Results for crystals of space group C2/m that contain oxygen: band gap and maximum atomic spin moment

The band gap and maximum atomic spin moment given here for 6 crystals of space group C2/m that contain oxygen were obtained by calculation, with rSCAN as the method and VASP as the code. These calculations start from structures relaxed in a preceding step with PBE.

| crystal | band gap (eV) | max. spin moment of an atom (μB) |
|---|---|---|
| V2NiSnO8 | 2.2 | 1.654 |
| CuSnO3 | 0.0 | 0.626 |
| V2Cu2O7 | 1.3 | 0.609 |
| Ta2Cu2O7 | 1.7 | 0.658 |
| Li2Mn3SbO8 | 0.3 | 3.721 |
| Li2NbMn3O8 | 0.3 | 3.691 |

In this table, band gap and maximum atomic spin moment show no clear relation to each other.